We look at 7 crystals that contain zirconium. Their band gap, density, effective electron mass and mean nearest-neighbour distance were calculated with r2SCAN. The code was VASP.

| crystal | structure | band gap (eV) | density (g/cm³) | electron mass (mₑ) | mean nearest-neighbour distance (Å) |
|---|---|---|---|---|---|
| ZrHf2O6 | P-3m1 | 4.052 | 9.34 | 1.12 | 2.178 |
| CaZrIn2O6 | R32 | 3.330 | 5.81 | 0.48 | 2.070 |
| Zr2SnPb3O9 | Amm2 | 3.238 | 8.19 | 0.39 | 2.105 |
| PbZrO3 | Amm2 | 3.092 | 7.87 | 0.36 | 2.096 |
| KBaZrNbO6 | F-43m | 2.762 | 5.46 | 0.52 | 2.192 |
| KZr2BiO6 | P4/mmm | 2.501 | 6.21 | 0.47 | 2.224 |
| Zr3Si4SnS2O14 | Pm | 2.340 | 4.38 | 0.84 | 1.742 |

ZrHf2O6 has the largest band gap, at 4.052 eV. Zr3Si4SnS2O14 has the smallest, at 2.340 eV. Crystals with a higher density mostly have a larger band gap as well. The tendency does not hold for PbZrO3 and CaZrIn2O6. The density is 7.87 g/cm³ for PbZrO3 and 5.81 g/cm³ for CaZrIn2O6. The band gap is 3.092 eV for PbZrO3 and 3.330 eV for CaZrIn2O6, so smaller for PbZrO3.